We calculated the density of states near the Fermi level and change in volume per atom of 9 point defects in crystals that contain nitrogen with r2SCAN, using VASP, and the results are listed below.

```
crystal    crystal structure                      defect  DOS within 0.4 eV of the Fermi level (states/eV per atom)  change in volume (%)
Al2In2PN3               Pmm2                    16.7% Ge                                                      0.251                  9.88
Hf2CN                 P4/mmm                       25% S                                                      0.233                  5.67
ZrN                rock salt                       25% C                                                      0.282                  2.02
HfTiN2                P4/nmm                       25% C                                                      0.339                  1.88
KN3                   I4/mcm                     16.7% O                                                      1.264                  1.81
Zr2Ti3N5              I4/mmm                       20% C                                                      0.382                  1.72
WN                   WC type  Ru-doped, cell of 36 atoms                                                      0.436                  0.46
Ti2CN                   R-3m                     6.25% W                                                      0.318                  0.32
TiWN2                   P3m1                     6.25% O                                                      0.475                  0.12
```

The density of states near the Fermi level ranges from 0.233 states/eV per atom for Hf2CN with 25% S up to 1.264 states/eV per atom for KN3 with 16.7% O. Crystals with a higher density of states near the Fermi level tend to have a smaller change in volume per atom, though not in every case. Compare KN3 with 16.7% O with Ti2CN with 6.25% W: KN3 with 16.7% O has a higher density of states near the Fermi level (1.264 states/eV per atom versus 0.318 states/eV per atom), and still its change in volume per atom of 1.81 % is larger than the 0.32 % of Ti2CN with 6.25% W.